### Table of surface energy and minimum direct gap: films with (101) faces

Below are the surface energy and minimum direct gap of 20 films with (101) faces, all calculated in the unnamed plane-wave code at the PBEsol level.

| crystal | crystal structure | film | surface energy (J/m²) | minimum direct gap (eV) |
|---|---|---|---|---|
| BiVO4(101) | I4_1/a | 4.7 Å | 0.315 | 3.1 |
| TeO2(101) | P4_12_12 | 8.1 Å | 0.371 | 2.3 |
| CaMoO4(101) | I4_1/a | 4.7 Å | 0.460 | 4.4 |
| CaWO4(101) | I4_1/a | 4.7 Å | 0.499 | 5.1 |
| TiO2(101) | I4_1/amd | 14.0 Å | 0.585 | 2.9 |
| GeO2(101) | P4_12_12 | 12.3 Å | 0.604 | 3.2 |
| SrAlGaSe4(101) | P4/nbm | 9.6 Å | 0.612 | 1.9 |
| SrCu2S2(101) | I4/mmm | 10.7 Å | 0.651 | 0.7 |
| BaAlGeF(101) | P4/nmm | 3.9 Å | 0.667 | 0.7 |
| Ba3Lu2O6(101) | I4/mmm | 8.4 Å | 0.698 | 2.7 |
| Ba3Sc2O6(101) | I4/mmm | 4.0 Å | 0.710 | 3.0 |
| SrAlGaS4(101) | P4/nbm | 9.2 Å | 0.734 | 2.4 |
| LaZnPO(101) | P4/nmm | 3.6 Å | 0.766 | 1.8 |
| ScVO4(101) | I4_1/a | 13.2 Å | 0.829 | 2.5 |
| Sr3Al2O6(101) | I4/mmm | 11.0 Å | 0.985 | 3.0 |
| SiO2(101) | P4_12_12 | 8.2 Å | 0.989 | 5.3 |
| YVO4(101) | I4_1/a | 13.7 Å | 1.007 | 3.0 |
| HfO2(101) | P4_2/nmc | 14.6 Å | 1.243 | 4.3 |
| HfGeO4(101) | I4_1/a | 8.8 Å | 1.699 | 3.4 |
| BeO(101) | P4_2/mnm | 7.0 Å | 1.766 | 5.5 |

BeO(101) has the highest surface energy in the table, 1.766 J/m², and BiVO4(101) the lowest, 0.315 J/m². In this table, surface energy and minimum direct gap show no clear relation. SiO2(101) and YVO4(101) almost match in surface energy (0.989 J/m² against 1.007 J/m²). Their minimum direct gaps, 5.3 eV and 3.0 eV, do not.